Below are the lattice parameter a, Poisson's ratio, static permittivity and minimum direct gap of 10 crystals of space group Fm-3m that contain chlorine. All values come from calculations with PBEsol in VASP 6.6.1.

| crystal | a (Å) | Poisson's ratio | static relative permittivity | minimum direct gap (eV) |
|---|---|---|---|---|
| K2SnCl6 | 9.946 | 0.282 | 13.99 | 2.4 |
| Cs2AgBiCl6 | 10.674 | 0.350 | 13.12 | 2.7 |
| Cs2AgSbCl6 | 10.566 | 0.345 | 12.75 | 2.3 |
| Cs2YAgCl6 | 10.570 | 0.351 | 11.13 | 4.0 |
| Cs2NaYCl6 | 10.657 | 0.268 | 10.02 | 5.0 |
| K2PtCl6 | 9.712 | 0.277 | 8.35 | 1.7 |
| Cs2TeCl6 | 10.427 | 0.264 | 7.41 | 2.8 |
| Cs2PdCl6 | 10.170 | 0.262 | 5.84 | 1.4 |
| Cs2GeCl6 | 10.206 | 0.272 | 5.79 | 2.2 |
| Cs2PtCl6 | 10.196 | 0.258 | 5.59 | 2.0 |

Crystals with a higher Poisson's ratio tend to have a higher static permittivity as well, though not without exception. Compare Cs2YAgCl6 with K2SnCl6: the Poisson's ratio is higher for Cs2YAgCl6 (0.351) than for K2SnCl6 (0.282), while the static permittivity of Cs2YAgCl6 (11.13) is lower than that of K2SnCl6 (13.99). This is an exception to the tendency.

Another case is Cs2GeCl6 against Cs2TeCl6. With 0.272, Cs2GeCl6 has a higher Poisson's ratio than Cs2TeCl6, which has 0.264. Even so, the static permittivity of Cs2GeCl6, 5.79, is lower than that of Cs2TeCl6, 7.41. If we take only the 3 crystals that contain silver, the mean Poisson's ratio is 0.349. The crystals outside this group give a mean of 0.269.